Crystals of space group Imm2 and their calculated mean nearest-neighbour distance, maximum zone-centre phonon frequency without LO shift and Poisson's ratio

Let's start with the table. It holds the mean nearest-neighbour distance, maximum zone-centre phonon frequency without LO shift and Poisson's ratio of 11 crystals of space group Imm2, all computed with PBEsol in GPAW.

```
crystal    mean nearest-neighbour distance (Å)  max. phonon at Γ, no LO shift (cm⁻¹)  Poisson's ratio
ZnCdHgTe3                                2.723                                   174            0.334
ZnCd2Te3                                 2.684                                   178            0.323
In5Sb2As3                                2.663                                   218            0.294
In5SbAs4                                 2.646                                   220            0.294
ZnCdHgSe3                                2.547                                   203            0.356
Nb2AsP                                   2.541                                   379            0.262
Al5Sb2As3                                2.499                                   352            0.270
Al5SbAs4                                 2.480                                   361            0.270
Ga5SbAs4                                 2.479                                   266            0.253
Si2Ge3Sn                                 2.435                                   400            0.229
Al3As2P                                  2.403                                   418            0.272
```

The maximum zone-centre phonon frequency without LO shift and the Poisson's ratio mostly pull in opposite directions here. Where the maximum zone-centre phonon frequency without LO shift is higher, the Poisson's ratio is usually lower. Al3As2P and Ga5SbAs4 go against the trend. Al3As2P has the higher maximum zone-centre phonon frequency without LO shift of the two (418 cm⁻¹ versus 266 cm⁻¹), but its Poisson's ratio of 0.272 is higher than the 0.253 we get for Ga5SbAs4. If you replace one element by the one below it in the same group, you might expect a steady trend in Poisson's ratio, but Al5SbAs4 0.270, Ga5SbAs4 0.253, In5SbAs4 0.294 shows none.